**Table of band gaps for crystals that contain tungsten**

This table gives the band gaps of 12 crystals that contain tungsten. The values come from SCAN calculations run in GPAW. Atomic positions and cells were relaxed beforehand with rev-vdW-DF2. The mean atomic mass was taken from the formula, not from the calculations.

```json
[
  {"crystal": "WMo3Te6S2", "structure": "Pm", "mean atomic mass (u)": 108.45, "band gap (eV)": 0.767},
  {"crystal": "WMoTeSe3", "structure": "P3m1", "mean atomic mass (u)": 107.38, "band gap (eV)": 0.794},
  {"crystal": "WMoO6", "structure": "Amm2", "mean atomic mass (u)": 46.97, "band gap (eV)": 0.415},
  {"crystal": "WTe2", "structure": "P6_3/mmc", "mean atomic mass (u)": 146.35, "band gap (eV)": 0.849},
  {"crystal": "WSe2", "structure": "P6_3/mmc", "mean atomic mass (u)": 113.93, "band gap (eV)": 1.141},
  {"crystal": "ReWTe4", "structure": "P-6m2", "mean atomic mass (u)": 146.74, "band gap (eV)": 0.000},
  {"crystal": "TaWTe4", "structure": "P-6m2", "mean atomic mass (u)": 145.86, "band gap (eV)": 0.000},
  {"crystal": "NbW3Te8", "structure": "P-6m2", "mean atomic mass (u)": 138.77, "band gap (eV)": 0.000},
  {"crystal": "TaWSe4", "structure": "P-6m2", "mean atomic mass (u)": 113.45, "band gap (eV)": 0.000},
  {"crystal": "WMo3Te6SeS", "structure": "Pm", "mean atomic mass (u)": 112.36, "band gap (eV)": 0.806},
  {"crystal": "NbW3S8", "structure": "P-6m2", "mean atomic mass (u)": 75.08, "band gap (eV)": 0.000},
  {"crystal": "WS2", "structure": "P6_3/mmc", "mean atomic mass (u)": 82.65, "band gap (eV)": 1.135}
]
```

No clear link between the band gap and the mean atomic mass appears in these data. In the series WS2 1.135 eV, WSe2 1.141 eV, WTe2 0.849 eV, only one element changes, moving down its group. The band gap rises at some steps and falls at others.